## Lattice parameter c and formation energy of crystals of the NiAs type

Below are lattice parameter c and formation energy of 10 crystals of the NiAs type. They come from SevenNet-0 calculations run in SevenNet 0.13.0.

| crystal | c (Å) | formation energy (eV/atom) |
|---|---|---|
| MoP | 6.339 | −0.671 |
| TiS | 6.431 | −1.443 |
| MoN | 5.708 | −0.472 |
| PdSb | 5.617 | −0.447 |
| NbS | 6.704 | −0.898 |
| MoC | 5.653 | −0.100 |
| ZrAs | 6.861 | −1.140 |
| MnAs | 5.364 | −0.243 |
| CoS | 5.172 | −0.310 |
| TaS | 6.751 | −0.731 |

Crystals with a higher formation energy mostly have a smaller lattice parameter c. The tendency does not hold for MoC and CoS. MoC has a higher formation energy (−0.100 eV/atom vs. −0.310 eV/atom). Its lattice parameter c is nonetheless larger (5.653 Å vs. 5.172 Å). The formation energy ranges from −1.443 eV/atom for TiS to −0.100 eV/atom for MoC.